## Computed electron affinity, ionisation energy and band gap for films with (11-20) faces

This table collects calculated electron affinity, ionisation energy and band gap for 10 films with (11-20) faces, obtained with PBEsol+D3(BJ) in GPAW. All crystal structures had previously been relaxed using PBEsol.

<table>
<tr><th>crystal</th><th>crystal structure</th><th>film</th><th>electron affinity (eV)</th><th>ionisation energy (eV)</th><th>band gap (eV)</th></tr>
<tr><td>Li2BrCl(11-20)</td><td>–</td><td>8 Å, Cl at the surface</td><td>1.93</td><td>7.2</td><td>5.303</td></tr>
<tr><td>MgZn2SeS2(11-20)</td><td>P3m1</td><td>3.9 Å</td><td>3.17</td><td>6.2</td><td>3.011</td></tr>
<tr><td>Ga2SbAs(11-20)</td><td>–</td><td>8 Å, As at the surface</td><td>3.85</td><td>4.7</td><td>0.806</td></tr>
<tr><td>Zn2Hg2TeS3(11-20)</td><td>–</td><td>8 Å, Te at the surface</td><td>3.97</td><td>5.4</td><td>1.473</td></tr>
<tr><td>MgZn3O4(11-20)</td><td>P3m1</td><td>4.9 Å</td><td>4.02</td><td>5.9</td><td>1.889</td></tr>
<tr><td>In4AsP3(11-20)</td><td>–</td><td>10 Å, As at the surface</td><td>4.09</td><td>5.1</td><td>0.962</td></tr>
<tr><td>AlInAs2(11-20)</td><td>R3m</td><td>10.4 Å</td><td>4.35</td><td>5.1</td><td>0.790</td></tr>
<tr><td>AlGaO3(11-20)</td><td>R3c</td><td>4.9 Å</td><td>4.79</td><td>6.9</td><td>2.068</td></tr>
<tr><td>GaInP2(11-20)</td><td>R3m</td><td>6.0 Å</td><td>4.87</td><td>5.3</td><td>0.453</td></tr>
<tr><td>TlAgSe2(11-20)</td><td>R3m</td><td>6.5 Å</td><td>5.06</td><td>5.3</td><td>0.216</td></tr>
</table>

- The electron affinity ranges from 1.93 eV for Li2BrCl(11-20) to 5.06 eV for TlAgSe2(11-20).
- Most crystals with a larger band gap show a smaller electron affinity.
- AlGaO3(11-20) has a larger band gap than Ga2SbAs(11-20), 2.068 eV against 0.806 eV. Its electron affinity is nevertheless larger, 4.79 eV against 3.85 eV.